**Computed mean nearest-neighbour distance, density of states near the Fermi level and surface energy of some films that contain tantalum**

For 10 films that contain tantalum, the following table gives the mean nearest-neighbour distance, density of states near the Fermi level and surface energy. All values were calculated with PBEsol, using GPAW.

```
crystal         crystal structure   film  mean nearest-neighbour distance (Å)  DOS within 0.2 eV of the Fermi level (states/eV per atom)  surface energy (J/m²)
Ta2VC3(010)                  Immm  6.5 Å                               2.0987                                                      0.472                   1.70
TiTaSi4(010)                 Amm2  7.1 Å                               2.4709                                                      0.466                   2.00
TiTaAl6(010)                 C2/m  5.7 Å                               2.6875                                                      0.734                   2.09
TaWSi2Ge2(010)               Amm2  7.0 Å                               2.5811                                                      0.685                   2.20
HfTa3(010)                   Cmmm  7.1 Å                               2.8207                                                      1.577                   2.29
TaWN2(11-20)                P-6m2  8.7 Å                               2.1098                                                      0.345                   2.43
TaNbCS(010)                  Imm2  4.7 Å                               2.2342                                                      0.730                   2.66
Ta2AlC(11-20)                R-3m  4.6 Å                               2.2635                                                      0.631                   2.77
Ta2Si(101)                 I4/mcm  7.8 Å                               2.5673                                                      0.806                   2.85
TiTa2VC4(010)                C2/m  6.1 Å                               2.0506                                                      0.466                   3.68
```

By and large, density of states near the Fermi level and mean nearest-neighbour distance rise together in this table, with a higher density of states near the Fermi level usually meaning a larger mean nearest-neighbour distance. Compare TaNbCS(010) with TiTaSi4(010). The density of states near the Fermi level of TaNbCS(010) is 0.730 states/eV per atom, that of TiTaSi4(010) 0.466 states/eV per atom, and yet the mean nearest-neighbour distance of TaNbCS(010) (2.2342 Å) is smaller than that of TiTaSi4(010) (2.4709 Å). The mean nearest-neighbour distance ranges from 2.0506 Å for TiTa2VC4(010) to 2.8207 Å for HfTa3(010).